The values in the table were obtained from PBE calculations in the unnamed plane-wave code and cover the density and volume per atom of 10 crystals of space group P3m1. The mean atomic mass was derived from the formula of each crystal rather than calculated.

```
crystal,density (g/cm³),mean atomic mass (u),volume per atom (Å³)
TaZnAl2N4,6.2,44.54,11.9
B2P3,3.0,22.91,12.6
SrCuB5,3.3,29.32,14.6
Ga2SnO2,6.3,58.03,15.3
NiCu3,6.6,62.33,15.8
HfSi3O8,2.7,32.56,20.1
In3O,6.6,90.11,22.7
Si3Bi2TeSe2,6.2,98.47,26.4
Cd2Se3,4.7,92.35,32.5
Sr2BeTe3,3.9,94.51,40.3
```

- A larger volume per atom tended to go with a higher mean atomic mass in this set.
- SrCuB5 did not follow this tendency. Its volume per atom was larger than that of TaZnAl2N4 (14.6 Å³ against 11.9 Å³), yet its mean atomic mass was lower, at 29.32 u against 44.54 u.
- In this set, the volume per atom was largest for Sr2BeTe3, with 40.3 Å³, and smallest for TaZnAl2N4, with 11.9 Å³.